### Density of states near the Fermi level and maximum shift of a host atom of point defects in crystals that contain hafnium

We calculated the density of states near the Fermi level and maximum shift of a host atom of 19 point defects in crystals that contain hafnium at the PBEsol level with the unnamed plane-wave code. The values are listed in the table below.

| crystal | crystal structure | defect | DOS within 0.4 eV of the Fermi level (states/eV per atom) | max. shift of a host atom (Å) |
|---|---|---|---|---|
| ZrHfCN | P4/mmm | N interstitial, cell of 33 atoms | 0.23 | 0.22 |
| Hf3As2S3 | P-62m | As-on-S antisite, cell of 24 atoms | 0.24 | 0.16 |
| HfSi2 | Cmcm | Si vacancy (next to 4 Hf and 4 Si), cell of 29 atoms | 0.25 | 0.07 |
| Hf3Al4C6 | R-3m | Hf vacancy (site 2 of 2), cell of 51 atoms | 0.26 | 0.09 |
| ZrHf7CN7 | Cm | N vacancy (site 1 of 7), cell of 31 atoms | 0.26 | 0.08 |
| Zr3HfC4 | Pm-3m | Zr vacancy, cell of 31 atoms | 0.26 | 0.10 |
| HfPtTe2Se2 | – | Te-on-Se antisite (next to 1 Hf and 2 Pt), sheet, cell of 36 atoms | 0.26 | 0.13 |
| Zr5HfN6 | P2/m | O interstitial, cell of 25 atoms | 0.28 | 0.28 |
| Hf8C3N5 | C2/m | C-on-N antisite (site 3 of 3), cell of 32 atoms | 0.28 | 0.04 |
| HfTaNb2C4 | P4mm | Nb vacancy (site 1 of 2), cell of 31 atoms | 0.29 | 0.07 |
| Zr2Hf3N5 | R-3m | Hf-on-Zr antisite, cell of 30 atoms | 0.30 | 0.03 |
| Zr3Hf2N5 | C2/m | H interstitial, cell of 31 atoms | 0.30 | 0.13 |
| HfTi2CN2 | I4/mmm | Ti-on-Hf antisite, cell of 30 atoms | 0.34 | 0.08 |
| ZrHfTaSe6 | – | Se vacancy (next to 2 Ta and 1 Zr), sheet, cell of 26 atoms | 0.34 | 0.49 |
| Zr2HfTiSi4 | Pm | O interstitial, cell of 33 atoms | 0.38 | 0.16 |
| ZrHfTi2N4 | Pmmm | Hf-on-Zr antisite, cell of 32 atoms | 0.39 | 0.02 |
| Hf4N3 | I4/mmm | N vacancy (site 2 of 2), cell of 34 atoms | 0.48 | 0.03 |
| HfRe2 | P6_3/mmc | Re vacancy (site 1 of 2), cell of 35 atoms | 0.85 | 0.08 |
| HfCo2 | cubic Laves | N interstitial, cell of 25 atoms | 1.13 | 0.45 |

The values of density of states near the Fermi level span the interval between 0.23 states/eV per atom, for the N interstitial in ZrHfCN, and 1.13 states/eV per atom, for the N interstitial in HfCo2. Within this set, the maximum shift of a host atom shows no systematic dependence on the density of states near the Fermi level.